Here we report the density of states near the Fermi level and mean nearest-neighbour distance for 11 crystals that contain tellurium, all calculated with LDA using CP2K 2026.2.

| crystal | structure | DOS within 0.2 eV of the Fermi level (states/eV per atom) | mean nearest-neighbour distance (Å) |
|---|---|---|---|
| LaTe | CsCl type | 0.9 | 3.354 |
| BiTe | rock salt | 0.7 | 3.187 |
| Bi4TeSe3 | R-3m | 0.5 | 3.040 |
| HgTe | rock salt | 0.5 | 2.989 |
| ZnSnTe2 | R-3m | 0.3 | 2.914 |
| Cd5Te4Se | I4/mmm | 0.4 | 2.885 |
| Cd3SnTeSe3 | P4mm | 0.2 | 2.793 |
| Zn2TeSe | R-3m | 0.3 | 2.680 |
| CuBiTe2 | R3m | 0.4 | 2.671 |
| Cu2HgPbTe4 | I-42m | 0.2 | 2.616 |
| Zn3Te2S | I4/mmm | 0.3 | 2.549 |

LaTe has the largest mean nearest-neighbour distance in the table, at 3.354 Å, and Zn3Te2S has the smallest, at 2.549 Å. The data show a tendency for the mean nearest-neighbour distance to follow the density of states near the Fermi level, so crystals with a higher density of states near the Fermi level mostly show a larger mean nearest-neighbour distance. CuBiTe2 and ZnSnTe2 run against this tendency: CuBiTe2 has the higher density of states near the Fermi level (0.4 states/eV per atom against 0.3 states/eV per atom), yet its mean nearest-neighbour distance is smaller (2.671 Å against 2.914 Å).